## Table of Poisson's ratio, estimated Vickers hardness and maximum zone-centre phonon frequency without LO shift for elemental crystals

Calculated Poisson's ratio, estimated Vickers hardness and maximum zone-centre phonon frequency without LO shift are given below for 6 elemental crystals. All values were obtained with PBEsol using the unnamed plane-wave code.

| crystal | structure | Poisson's ratio | estimated Vickers hardness (GPa) | max. phonon at Γ, no LO shift (cm⁻¹) |
|---|---|---|---|---|
| C | P6_3/mmc | 0.075 | 81 | 1310.27 |
| C | I4/mmm | 0.121 | 64 | 1325.99 |
| Si | diamond | 0.231 | 9 | 508.44 |
| Si | P6_3/mmc | 0.235 | 9 | 503.48 |
| Ge | P6_3/mmc | 0.213 | 7 | 289.74 |
| Si | Cmcm | 0.261 | 7 | 528.34 |

As a rule, though not always, a higher estimated Vickers hardness comes with a higher maximum zone-centre phonon frequency without LO shift. Si (P6_3/mmc) and Si (Cmcm) run against this trend. The estimated Vickers hardness of Si (P6_3/mmc) is higher (9 GPa versus 7 GPa), while its maximum zone-centre phonon frequency without LO shift is lower (503.48 cm⁻¹ versus 528.34 cm⁻¹). Averaged over the 3 crystals that contain silicon, the maximum zone-centre phonon frequency without LO shift is 513.42 cm⁻¹, compared with 975.33 cm⁻¹ for the others.